A table of volume per atom, maximum zone-centre phonon frequency without LO shift and minimum optical phonon frequency for crystals of four elements

For 19 crystals of four elements, we calculated the volume per atom, maximum zone-centre phonon frequency without LO shift and minimum optical phonon frequency using GFN1-xTB as implemented in tblite, and the results are collected here.

```
crystal,structure,volume per atom (Å³),"max. phonon at Γ, no LO shift (cm⁻¹)",min. optical phonon at Γ (cm⁻¹)
Al2Ga5As5P2,R3m,22.92,359.7,31
TiVCN,P4/mmm,8.79,587.7,235
Al4As2PN,I-4,18.62,457.9,83
Ga6SbAsP4,Cm,23.68,323.6,32
Al3Ga4BiAs6,I-4m2,24.98,326.4,-29
AlB3As3N,P3m1,13.25,832.9,-330
Al2In4SbP5,Cm,25.06,376.8,-37
Ga5InAs5P,Cm,23.90,323.9,34
Si5Ge2PbC4,Pmm2,15.30,627.0,67
GaIn3AsN3,P3m1,17.95,449.9,23
B4As2PN,P-42m,10.95,814.7,207
AlGaInP3,Imm2,23.14,379.5,67
Al2Ga4As3P3,Pm,22.61,380.0,50
AlB7P2N6,Pm,11.96,1765.6,-39
VWMo2S8,Pmm2,16.79,432.6,18
B8AsPN6,Pmm2,10.13,1635.5,-320
AlB5As2P4,Cm,13.74,725.0,132
Al2GaIn2P5,C2,23.29,400.4,80
AlIn6As2P5,R3m,25.92,364.9,22
```

The volume per atom ranges from 8.79 Å³ for TiVCN to 25.92 Å³ for AlIn6As2P5. The volume per atom and the maximum zone-centre phonon frequency without LO shift broadly move in opposite directions: where the volume per atom is larger, the maximum zone-centre phonon frequency without LO shift is mostly lower. AlB3As3N and TiVCN go against this trend: AlB3As3N has the larger volume per atom of the two (13.25 Å³ against 8.79 Å³), yet its maximum zone-centre phonon frequency without LO shift is higher (832.9 cm⁻¹ against 587.7 cm⁻¹). AlIn6As2P5 and Ga6SbAsP4 do not follow the tendency either, since AlIn6As2P5 has the larger volume per atom (25.92 Å³ vs. 23.68 Å³) while its maximum zone-centre phonon frequency without LO shift is higher than that of Ga6SbAsP4 (364.9 cm⁻¹ vs. 323.6 cm⁻¹). The 5 crystals that contain boron have a mean volume per atom of 12.01 Å³, compared with 20.93 Å³ for the rest. The phonon frequencies are listed below, with imaginary frequencies given as negative values. Any such value shows that the structure is not stable in this form.